Below are 8 films with (100) faces. For each one, the table gives band gap, ionisation energy and electron affinity. The values come from PBE+D4 calculations in VASP 6.6.1. These calculations start from structures relaxed with PBE.

| crystal | crystal structure | film | band gap (eV) | ionisation energy (eV) | electron affinity (eV) |
|---|---|---|---|---|---|
| In2Se3(100) | Imm2 | 4.2 Å | 1.761 | 5.82 | 4.056 |
| KAlClF3(100) | – | 7 Å, Cl at the surface | 5.128 | 7.79 | 2.658 |
| Al2O3(100) | C2/m | 17.4 Å | 4.294 | 6.82 | 2.531 |
| InHO2(100) | Pmn2_1 | 13.3 Å | 1.517 | 6.43 | 4.909 |
| CaMgH4(100) | P2_1/m | 11.5 Å | 2.604 | 5.81 | 3.206 |
| Zn2CdSeS2(100) | Imm2 | 8.0 Å | 1.851 | 5.86 | 4.009 |
| MgSiO3(100) | C2/m | 6.3 Å | 4.797 | 7.71 | 2.909 |
| Ga2O3(100) | C2/m | 18.2 Å | 1.978 | 7.03 | 5.047 |

- The largest band gap in the table belongs to KAlClF3(100). The smallest belongs to InHO2(100).
- There is a tendency here. A larger band gap mostly means a smaller electron affinity.
- The tendency does not hold for Ga2O3(100) and In2Se3(100). The band gap is 1.978 eV for Ga2O3(100) and 1.761 eV for In2Se3(100). The electron affinity is 5.047 eV for Ga2O3(100) and 4.056 eV for In2Se3(100), so larger for Ga2O3(100).